**The band gaps of crystals that contain silicon**

GPAW 26.7.0 was used with PBE0@PBE to calculate the band gaps of 15 crystals that contain silicon. The table gives the results. Before these calculations, the structures had been relaxed with r2SCAN. The mean atomic mass is not a calculated result. It follows from the formula.

| crystal | mean atomic mass (u) | band gap (eV) |
|---|---|---|
| Si11Ge (Pmm2) | 32 | 1.8 |
| Mg2Si (antifluorite) | 26 | 1.2 |
| SnSiO4 (P2_12_12) | 35 | 5.2 |
| Al2SiO5 (Pnnm) | 20 | 7.6 |
| HfZn4SiO8 (I-4) | 43 | 5.1 |
| Si2Ge3Sn (Imm2) | 65 | 1.5 |
| SiGe5 (Imm2) | 65 | 1.5 |
| Si3GeO8 (Pmmm) | 24 | 6.9 |
| ZrSi3GeSnN8 (R3m) | 34 | 2.9 |
| SiO2 (P6_222) | 20 | 8.3 |
| SiO2 (Fd-3m) | 20 | 8.0 |
| Zn4SiSnO8 (I-4) | 38 | 4.4 |
| SiGeO4 (Cm) | 27 | 7.2 |
| SiGeO4 (I-4) | 27 | 7.6 |
| Hf2Si2SO7 (Cm) | 46 | 5.7 |

For SiO2 (P6_222), the band gap is 8.3 eV. No other crystal here reaches that. At the other end stands Mg2Si, with 1.2 eV. The mean atomic mass tends to fall as the band gap rises. It is mostly lower where the band gap is larger. Check Hf2Si2SO7 and Mg2Si for yourself. Hf2Si2SO7 has the larger band gap (5.7 eV, against 1.2 eV for Mg2Si), yet its mean atomic mass (46 u) is higher than that of Mg2Si (26 u).

Calculations of this kind do not show whether all these crystals can be made. Some exist only on paper.